Crystals that contain cadmium: volume per atom, maximum zone-centre phonon frequency without LO shift and density

The following table gives volume per atom, maximum zone-centre phonon frequency without LO shift and density for 11 crystals that contain cadmium, as calculated by the chgnet package at the CHGNet 0.3.0 level. The mean atomic mass is not a calculated result. It follows from the chemical formula.

| crystal | structure | volume per atom (Å³) | mean atomic mass (u) | max. phonon at Γ, no LO shift (cm⁻¹) | density (g/cm³) |
|---|---|---|---|---|---|
| CaCdCo4O8 | F-43m | 11.04 | 36.87 | 605 | 5.545 |
| ZnCdGeO4 | Pmc2_1 | 11.11 | 44.92 | 627 | 6.712 |
| CdCoO2 | P4/mmm | 11.84 | 50.84 | 400 | 7.132 |
| Mg3CdO4 | Pm | 13.46 | 31.17 | 514 | 3.846 |
| MgZnCd2O4 | R3m | 14.68 | 47.31 | 524 | 5.351 |
| Cd3WPb3Sb2O14 | P321 | 17.30 | 70.01 | 699 | 6.719 |
| MgCdSn4O6 | P3m1 | 18.30 | 58.96 | 476 | 5.349 |
| In2CdF4 | I4/mmm | 19.28 | 59.72 | 270 | 5.143 |
| CdS | P6_3mc | 26.20 | 72.23 | 238 | 4.577 |
| Cd2AsCl | P3m1 | 31.27 | 83.80 | 153 | 4.451 |
| ZnCdTe2 | P3m1 | 32.66 | 108.25 | 127 | 5.504 |

Maximum zone-centre phonon frequency without LO shift and volume per atom tend to move in opposite directions across the table. The tendency does not hold for Cd3WPb3Sb2O14 compared with CdCoO2. Although Cd3WPb3Sb2O14 has the higher maximum zone-centre phonon frequency without LO shift (699 cm⁻¹, against 400 cm⁻¹ for CdCoO2), its volume per atom of 17.30 Å³ is larger than the 11.84 Å³ of CdCoO2.

The 7 crystals that contain oxygen have a mean maximum zone-centre phonon frequency without LO shift of 549 cm⁻¹. For the others, the mean is 197 cm⁻¹. Of all entries, Cd3WPb3Sb2O14 has the highest maximum zone-centre phonon frequency without LO shift, at 699 cm⁻¹, and ZnCdTe2 the lowest, at 127 cm⁻¹.